Crystals of space group Imm2 and their calculated volume per atom and minimum direct gap

Calculations with RPBE in SIESTA 5.4.2 supply the volume per atom and minimum direct gap of the 8 crystals of space group Imm2 shown below. It should be understood that the mean atomic mass follows from the formula and is not a calculated result.

| crystal | volume per atom (Å³) | minimum direct gap (eV) | mean atomic mass (u) |
|---|---|---|---|
| Al3Sb2As | 28.68 | 1.06 | 67 |
| Ga3SbP2 | 24.72 | 0.33 | 65 |
| Si3Sn | 24.46 | 0.23 | 51 |
| Al3As2P | 23.29 | 1.77 | 44 |
| AlGaInN3 | 10.81 | 1.00 | 42 |
| Si3Ge | 21.79 | 0.68 | 39 |
| YAlGaN3 | 11.46 | 1.24 | 38 |
| ScAlGaN3 | 10.23 | 2.02 | 31 |

- In general, a larger volume per atom is accompanied by a higher mean atomic mass, though the relation is not strict.
- An exception is found in Si3Ge and AlGaInN3. The volume per atom of Si3Ge is larger (21.79 Å³ against 10.81 Å³), but its mean atomic mass, at 39 u, is lower than that of AlGaInN3, at 42 u.
- The values of volume per atom lie between 10.23 Å³, found for ScAlGaN3, and 28.68 Å³, found for Al3Sb2As.
- The mean volume per atom is 10.83 Å³ for the 3 crystals that contain nitrogen, as against 24.59 Å³ for the rest of the table.

Volumes calculated with RPBE are generally a little larger than measured values, so the resulting densities are slightly too low.